Crystals of three elements: Fermi velocity and density of states near the Fermi level

Here are 16 crystals of three elements. The columns show Fermi velocity and density of states near the Fermi level. These are calculated values. The method is LDA, and the program is ABINIT 10.8.3. The structures came from an earlier relaxation. That relaxation used PBE. The mean atomic mass comes straight from the chemical formula. It is not part of the calculations.

| crystal | mean Fermi velocity (×10⁵ m/s) | mean atomic mass (u) | DOS within 0.2 eV of the Fermi level (states/eV per atom) |
|---|---|---|---|
| NiMoSi (half-Heusler) | 1.912 | 61 | 1.410 |
| CoCu2Sn (P4/mmm) | 3.443 | 76 | 0.726 |
| CdCuO2 (P4/mmm) | 5.882 | 52 | 0.205 |
| LiIn2Rh (Heusler) | 8.577 | 85 | 0.393 |
| PtMoSi (half-Heusler) | 2.389 | 106 | 1.316 |
| NbMoN2 (P-6m2) | 3.819 | 54 | 0.462 |
| ZnBC (P-6m2) | 9.572 | 29 | 0.262 |
| SiBC (P-6m2) | 12.536 | 17 | 0.211 |
| ZrNbC2 (R-3m) | 6.210 | 52 | 0.322 |
| ZrWC2 (R-3m) | 5.855 | 75 | 0.290 |
| RuWMo2 (Heusler) | 3.577 | 119 | 1.341 |
| IrMoSi (half-Heusler) | 3.743 | 105 | 0.745 |
| LiGa2Rh (Heusler) | 7.615 | 62 | 0.423 |
| GaBC (P-6m2) | 7.398 | 31 | 0.269 |
| CoMoSi (half-Heusler) | 1.750 | 61 | 1.552 |
| Ni2BrN (P3m1) | 2.205 | 53 | 1.011 |

CoMoSi has the highest density of states near the Fermi level in the table, at 1.552 states/eV per atom. CdCuO2 has the lowest, at 0.205 states/eV per atom. The Fermi velocity tends to go against the density of states near the Fermi level. Crystals whose density of states near the Fermi level is higher mostly have a Fermi velocity that is lower. An exception is LiIn2Rh compared with CdCuO2. Its density of states near the Fermi level is higher: 0.393 states/eV per atom versus 0.205 states/eV per atom. Its Fermi velocity is higher: 8.577 ×10⁵ m/s versus 5.882 ×10⁵ m/s. Consider the crystals that contain molybdenum. There are 6 of them. On average their density of states near the Fermi level is 1.138 states/eV per atom, against 0.411 states/eV per atom for the others.